### The formation energy and mean nearest-neighbour distance of crystals that contain lead from calculation

This table holds calculated formation energy and mean nearest-neighbour distance for 19 crystals that contain lead. The calculations used LDA and were run in VASP 6.6.1. I did not calculate the mean atomic mass. It comes directly from the chemical formula.

| crystal | structure | formation energy (eV/atom) | mean nearest-neighbour distance (Å) | mean atomic mass (u) |
|---|---|---|---|---|
| Ba4ZrPb3O12 | Im-3m | -2.473 | 2.271 | 73 |
| BePbN2 | I-42d | -0.152 | 1.879 | 61 |
| NbPb2BiO6 | Pmm2 | -1.933 | 2.067 | 81 |
| Si2SnPb | P3m1 | 0.306 | 2.602 | 96 |
| RbCuPb2Cl6 | P4/mmm | -0.887 | 2.880 | 78 |
| NbPbO3 | cubic perovskite | -2.300 | 2.183 | 70 |
| CsPbI2Br | Pmmm | -1.342 | 3.224 | 135 |
| SiPbS4 | P-4m2 | -0.256 | 2.339 | 61 |
| CsPbBr3 | cubic perovskite | -1.503 | 3.133 | 116 |
| ZnPbTeSe | Pmm2 | -0.264 | 2.672 | 120 |
| CsPbI3 | Pnma | -1.337 | 3.253 | 144 |
| Ge3Pb | C2/m | 0.194 | 2.520 | 106 |
| Ru3PbO8 | Cmmm | -1.361 | 1.950 | 53 |
| AgPtPb | Imma | 0.020 | 2.804 | 170 |
| NbAlPb2O6 | Pmm2 | -2.529 | 2.030 | 63 |
| Ba6SnPbO2 | P4/mmm | -1.566 | 2.911 | 118 |
| PbC | WC type | 2.025 | 2.544 | 110 |
| TiNbPb2O6 | Pmm2 | -2.514 | 2.068 | 65 |
| OsPbAsP | P3m1 | 0.265 | 2.416 | 126 |

Of the crystals in the table, CsPbI3 has the largest mean nearest-neighbour distance, at 3.253 Å, and BePbN2 has the smallest mean nearest-neighbour distance, at 1.879 Å. The mean atomic mass and the mean nearest-neighbour distance tend to move together in this set: crystals with a higher mean atomic mass usually have a larger mean nearest-neighbour distance. Against this trend, OsPbAsP has a mean nearest-neighbour distance of 2.416 Å, which is smaller than the 2.880 Å of RbCuPb2Cl6, although its mean atomic mass of 126 u is higher than the 78 u of RbCuPb2Cl6.